# Data set of density of states near the Fermi level and maximum atomic spin moment for point defects in crystals that contain iron

For 18 point defects in crystals that contain iron, the table reports the density of states near the Fermi level and maximum atomic spin moment. These are calculated values: GPAW 26.7.0 was used with PBE throughout. Structural relaxation was done beforehand with PBEsol, and the values here were calculated on those structures.

| crystal | crystal structure | defect | DOS within 0.4 eV of the Fermi level (states/eV per atom) | max. spin moment of an atom (μB) |
|---|---|---|---|---|
| FeCo3 | Cu3Au type | Co vacancy, cell of 31 atoms | 1.18 | 2.52 |
| Mn3Fe3Si2 | P-6m2 | 16.7% Ga | 1.05 | 1.49 |
| YScFe4 | F-43m | Y vacancy, cell of 23 atoms | 1.01 | 1.82 |
| FeNi2Pt | Cmmm | 25% Pd | 0.99 | 2.94 |
| AlFe3 | Fm-3m | Zn-doped, cell of 32 atoms | 0.97 | 2.27 |
| Fe | bcc | 6.25% Mn | 0.96 | 2.31 |
| FeCoNiPd | Pmmm | 25% Ag | 0.94 | 2.87 |
| Fe3Ni2 | P4/mmm | 16.7% Co | 0.92 | 2.51 |
| Fe2Co3Ni3 | Fmmm | 16.7% Al | 0.91 | 2.60 |
| Fe7Co | Im-3m | Co vacancy, cell of 31 atoms | 0.91 | 2.33 |
| Fe3Sn | Fm-3m | Fe-on-Sn antisite, cell of 32 atoms | 0.87 | 2.55 |
| Fe2B | I4/mcm | S-doped, cell of 24 atoms | 0.86 | 1.82 |
| Fe2Co3Ag3 | P4mm | 25% Ni | 0.83 | 2.82 |
| Fe9Co7 | Pm-3m | 11.1% Ru | 0.78 | 2.76 |
| GaFe6Bi | P-6m2 | Cu-doped, cell of 24 atoms | 0.78 | 2.23 |
| Fe2P | P-62m | 16.7% Ni | 0.76 | 2.05 |
| FeB | Cmcm | 25% Cr | 0.70 | 1.50 |
| LiFeAs | P4/nmm | Li vacancy, cell of 23 atoms | 0.62 | 0.83 |

The density of states near the Fermi level ranges from 0.62 states/eV per atom for the Li vacancy in LiFeAs to 1.18 states/eV per atom for the Co vacancy in FeCo3. In this table, the maximum atomic spin moment and the density of states near the Fermi level show no clear relation to each other.